### Summary of minimum direct gap, longitudinal speed of sound and Debye temperature across crystals that contain silver

Entries: 12 crystals that contain silver. Columns: minimum direct gap, longitudinal speed of sound and Debye temperature, as calculated with PBEsol in VASP 6.6.1.

| crystal | structure | minimum direct gap (eV) | longitudinal speed of sound (km/s) | elastic Debye temperature (K) |
|---|---|---|---|---|
| Cu3AgBr4 | P-43m | 0.4 | 3.3 | 140.8 |
| AlGaAg2Se4 | I-4 | 0.6 | 4.0 | 213.8 |
| BaAg2Se2 | I4/mmm | 0.7 | 3.5 | 205.0 |
| K2InAgCl6 | Fm-3m | 0.8 | 3.8 | 190.4 |
| CdCuAgSiS4 | I-4 | 0.9 | 4.9 | 280.0 |
| AlAgSe2 | I-42d | 1.1 | 4.1 | 221.1 |
| AgI | wurtzite | 1.2 | 2.7 | 109.3 |
| CsAgO | Cmcm | 1.4 | 2.4 | 102.3 |
| YAgSe2 | P3m1 | 1.5 | 3.8 | 186.6 |
| KAgO | I4/mmm | 1.7 | 3.5 | 219.5 |
| KAgF4 | I4/mcm | 1.9 | 3.3 | 219.1 |
| AgPN2 | I-42d | 2.7 | 7.0 | 546.5 |

Crystals with a higher Debye temperature mostly have a higher longitudinal speed of sound. Not every pair follows this. For KAgF4 the Debye temperature is 219.1 K, for YAgSe2 it is 186.6 K, yet the longitudinal speed of sound of KAgF4, at 3.3 km/s, is lower than the 3.8 km/s of YAgSe2. AgPN2 has the highest longitudinal speed of sound (7.0 km/s), CsAgO the lowest (2.4 km/s).